# Lattice parameter a and elastic constant C12 of crystals of space group P-42m that contain oxygen

The table lists 7 crystals of space group P-42m that contain oxygen with their lattice parameter a and elastic constant C12. All values were calculated with SevenNet-0 in SevenNet 0.13.0.

```
crystal    a (Å)  C12 (GPa)
LiAgO      4.528       50.5
MgZn2CuO4  4.583      118.9
MgZn2GeO4  4.743       93.0
MgZn2CdO4  4.769      105.5
MgZn2SnO4  4.853       90.8
ZrHf2NbO8  5.089      128.9
Zr2HfSnO8  5.206      272.4
```

In most cases, a crystal with a larger lattice parameter a also has a higher elastic constant C12. This is a tendency, not a law. Compare MgZn2SnO4 and MgZn2CuO4: lattice parameter a 4.853 Å and 4.583 Å, elastic constant C12 90.8 GPa and 118.9 GPa. Here the crystal with the larger lattice parameter a has the lower elastic constant C12, against the trend. The lattice parameter a ranges from 4.528 Å for LiAgO to 5.206 Å for Zr2HfSnO8.